# Point defects in crystals that contain oxygen compared by maximum shift of a host atom and defect formation energy

Calculations with PET-OMat-S+D3(BJ), run in UPET 0.3.1, provide the maximum shift of a host atom and defect formation energy of the 8 point defects in crystals that contain oxygen in the table below.

```
crystal     crystal structure                                      defect  max. shift of a host atom (Å)  defect formation energy (eV)
RbBe2BO3F2                R32                Be vacancy, cell of 35 atoms                          0.367                           9.9
Na2SeO4                  Fddd           Na interstitial, cell of 29 atoms                          0.490                          −0.2
Ba3ZrSn2O9              P-3m1                Sn vacancy, cell of 44 atoms                          0.211                          10.9
Mg2ZnCdO4                  Cm  Mg vacancy (site 2 of 2), cell of 31 atoms                          0.732                           8.1
ZnO                  wurtzite           Li interstitial, cell of 37 atoms                          0.164                          −0.2
MgZn2O3                P6_3mc         Zn-on-Mg antisite, cell of 48 atoms                          0.030                           2.5
LiAlO2               P4_12_12            H interstitial, cell of 33 atoms                          0.408                           2.4
MgZn2CdO4                  Pm                Cd vacancy, cell of 31 atoms                          0.344                           4.7
```

The defect formation energy does not follow the maximum shift of a host atom in any clear way here. The defect energies refer to neutral defects, with atoms exchanged with the pure elements.